**Computed lattice parameter c, band gap and mean nearest-neighbour distance of crystals of space group P-42_1c**

This table holds the lattice parameter c, band gap and mean nearest-neighbour distance that I calculated for 10 crystals of space group P-42_1c. The calculations were done with PBEsol in GPAW.

| crystal | c (Å) | band gap (eV) | mean nearest-neighbour distance (Å) |
|---|---|---|---|
| Pd4Se | 5.640 | 0.0 | 2.4582 |
| In4Te | 6.149 | 0.0 | 3.0101 |
| Na3PSe4 | 7.273 | 1.0 | 2.4993 |
| Ga4Te | 5.510 | 0.0 | 2.7060 |
| Na3PS4 | 7.015 | 2.1 | 2.3503 |
| Na4SnS4 | 6.932 | 2.1 | 2.5756 |
| In4Se | 6.254 | 0.0 | 2.9850 |
| Na3AsSe4 | 7.305 | 0.4 | 2.5826 |
| Na3AsS4 | 7.057 | 1.4 | 2.4390 |
| Sc4Te | 6.721 | 0.0 | 2.8641 |

Of all the crystals, Na3AsSe4 has the largest lattice parameter c, at 7.305 Å, and Ga4Te has the smallest, at 5.510 Å. Sorting by band gap shows a tendency: the crystals with a larger band gap mostly have a larger lattice parameter c. This does not hold for Na4SnS4 and Na3AsSe4. Although Na4SnS4 has the larger band gap (2.1 eV against 0.4 eV), its lattice parameter c of 6.932 Å is smaller than that of Na3AsSe4, 7.305 Å. Comparing Na3PS4 with Na3PSe4 gives another exception. Na3PS4 has the larger band gap, 2.1 eV compared with 1.0 eV. Its lattice parameter c, however, is smaller, with 7.015 Å for Na3PS4 and 7.273 Å for Na3PSe4. Averaged over the 5 crystals that contain sodium, the lattice parameter c is 7.116 Å, against 6.055 Å for the remaining ones.

As is usual for PBEsol, the calculated band gaps are expected to be smaller than measured ones.